**Data brief on crystals that contain indium: band gaps**

This brief covers 12 crystals that contain indium. The band gaps in the table come from my r2SCAN+D4 calculations in VASP. All calculations start from structures relaxed with PBE. The column for mean atomic mass is derived from each formula, not computed.

| crystal | mean atomic mass (u) | band gap (eV) |
|---|---|---|
| Al3InN4 (P-43m) | 31 | 2.9 |
| Al2GaInO6 (P-6m2) | 33 | 2.4 |
| MgGaInO4 (R3m) | 39 | 2.5 |
| AlInCu2O4 (P-3m1) | 42 | 0.9 |
| GaInP2 (Cm) | 62 | 1.2 |
| Lu2GaInO6 (P-6m2) | 63 | 2.6 |
| AlIn (rock salt) | 71 | 0.0 |
| GaInAsP (P3m1) | 73 | 0.5 |
| In4AsP3 (P-43m) | 78 | 0.6 |
| AlIn7As6P2 (Pm) | 84 | 0.3 |
| InAlSb2 (R-3m) | 96 | 0.0 |
| AlInBi2 (R-3m) | 140 | 0.0 |

- On the whole, a larger band gap mostly comes with a lower mean atomic mass here.
- I note an exception in Lu2GaInO6 and Al2GaInO6. The band gap is 2.6 eV for Lu2GaInO6 and 2.4 eV for Al2GaInO6, and the mean atomic mass is 63 u and 33 u, so the mean atomic mass of Lu2GaInO6 is higher.
- A second exception: In4AsP3 has the larger band gap (0.6 eV against 0.0 eV for AlIn), yet its mean atomic mass is higher (78 u against 71 u).
- The crystals that contain oxygen, 4 in number, average 2.1 eV in band gap, while the rest average 0.7 eV.